Formation energy, density of states near the Fermi level and volume per atom of crystals of space group R3m that contain tin

The formation energy, density of states near the Fermi level and volume per atom given below for 7 crystals of space group R3m that contain tin were obtained from PBEsol calculations performed with VASP 6.6.1.

| crystal | formation energy (eV/atom) | DOS within 0.2 eV of the Fermi level (states/eV per atom) | volume per atom (Å³) |
|---|---|---|---|
| Ge3Sn | 0.0467 | 0.068 | 25.71 |
| Si3Sn5 | 0.1349 | 0.065 | 28.83 |
| ZnSnAsN | 0.1481 | 0.334 | 18.74 |
| CdSnAsN | 0.3284 | 0.463 | 20.97 |
| HgSnAsN | 0.4414 | 0.524 | 21.30 |
| MgSnTeC | 0.5452 | 0.170 | 24.10 |
| GeSnCS | 0.6162 | 0.275 | 19.07 |

The volume per atom and the density of states near the Fermi level are inversely correlated in this set: a larger volume per atom is mostly accompanied by a lower density of states near the Fermi level. HgSnAsN and ZnSnAsN depart from this trend: HgSnAsN has the larger volume per atom (21.30 Å³ against 18.74 Å³), yet its density of states near the Fermi level is higher (0.524 states/eV per atom against 0.334 states/eV per atom). Replacing one element by the one below it in the same group raises the density of states near the Fermi level at every step: ZnSnAsN 0.334 states/eV per atom, CdSnAsN 0.463 states/eV per atom, HgSnAsN 0.524 states/eV per atom. Taking the 3 entries that contain nitrogen separately, we obtain a mean density of states near the Fermi level of 0.440 states/eV per atom, against 0.145 states/eV per atom for the rest of the table.